## Mean nearest-neighbour distance, density of states near the Fermi level, surface energy and work function for a set of films with (111) faces

Each row is one of 9 films with (111) faces. The columns give the mean nearest-neighbour distance, density of states near the Fermi level, surface energy and work function. These were calculated in Quantum ESPRESSO with PBEsol.

```
crystal     crystal structure    film  mean nearest-neighbour distance (Å)  DOS within 0.2 eV of the Fermi level (states/eV per atom)  surface energy (J/m²)  work function (eV)
Zr3Al(111)         Cu3Au type   7.5 Å                                 2.98                                                        1.8                    1.9                4.12
Au(111)                   bcc   7.5 Å                                 2.73                                                        0.3                    1.3                5.15
Ir(111)                   fcc  15.5 Å                                 2.68                                                        1.0                    2.7                5.57
Rh(111)                   fcc  19.7 Å                                 2.66                                                        1.4                    2.4                5.30
Cu3Au(111)         Cu3Au type   6.4 Å                                 2.57                                                        0.5                    1.5                4.99
W(111)                    bcc   5.5 Å                                 2.54                                                        0.9                    3.9                4.28
Al2Pt(111)       antifluorite   6.8 Å                                 2.49                                                        0.4                    1.3                4.12
Mo(111)                   bcc   3.6 Å                                 2.47                                                        1.9                    3.4                4.18
Co(111)                   fcc   4.0 Å                                 2.36                                                        0.8                    2.4                5.18
```

- Crystals with a higher density of states near the Fermi level mostly have a higher surface energy.
- The tendency does not hold for Zr3Al(111) and W(111). The density of states near the Fermi level of Zr3Al(111) is higher (1.8 states/eV per atom, against 0.9 states/eV per atom for W(111)). Its surface energy is lower (1.9 J/m², against 3.9 J/m²).
- The largest value of the density of states near the Fermi level is 1.9 states/eV per atom, for Mo(111). The smallest is 0.3 states/eV per atom, for Au(111).